We calculated the band gap and ionisation energy of 9 films that contain antimony with PBEsol, running the calculations in GPAW. The table gathers the results.

```json
[
  {"crystal": "Al4SbAs2P(010)", "crystal structure": "Cm", "film": "8.1 Å", "band gap (eV)": 0.97, "ionisation energy (eV)": 5.322},
  {"crystal": "MgGeSb2(11-20)", "crystal structure": "P3m1", "film": "4.4 Å", "band gap (eV)": 0.85, "ionisation energy (eV)": 5.124},
  {"crystal": "GaInSb2(11-20)", "crystal structure": "P3m1", "film": "4.4 Å", "band gap (eV)": 1.27, "ionisation energy (eV)": 5.090},
  {"crystal": "Al3B5Sb2N10(11-20)", "crystal structure": "–", "film": "7 Å, Sb at the surface", "band gap (eV)": 1.96, "ionisation energy (eV)": 4.941},
  {"crystal": "AlInSbAs(11-20)", "crystal structure": "R3m", "film": "3.9 Å", "band gap (eV)": 0.94, "ionisation energy (eV)": 4.935},
  {"crystal": "ZnSnSbP(110)", "crystal structure": "–", "film": "9 Å, P at the surface", "band gap (eV)": 0.30, "ionisation energy (eV)": 4.910},
  {"crystal": "LiSbS2(001)", "crystal structure": "C2/c", "film": "5.5 Å", "band gap (eV)": 0.68, "ionisation energy (eV)": 4.763},
  {"crystal": "KAg2SbTe4(100)", "crystal structure": "I-42m", "film": "7.3 Å", "band gap (eV)": 0.36, "ionisation energy (eV)": 4.179},
  {"crystal": "Y2CoAgSb2(11-20)", "crystal structure": "R3m", "film": "4.6 Å", "band gap (eV)": 0.16, "ionisation energy (eV)": 3.546}
]
```

- In this table, band gap and ionisation energy tend to move in the same direction, with a larger band gap in most cases pairing with a higher ionisation energy.
- Al3B5Sb2N10(11-20) and Al4SbAs2P(010) run against this tendency. Al3B5Sb2N10(11-20) has the larger band gap of the two (1.96 eV and 0.97 eV), while its ionisation energy is lower (4.941 eV and 5.322 eV).
- Start by finding the ends of the range. Al3B5Sb2N10(11-20) has the largest band gap in the table, 1.96 eV, and Y2CoAgSb2(11-20) has the smallest band gap, 0.16 eV.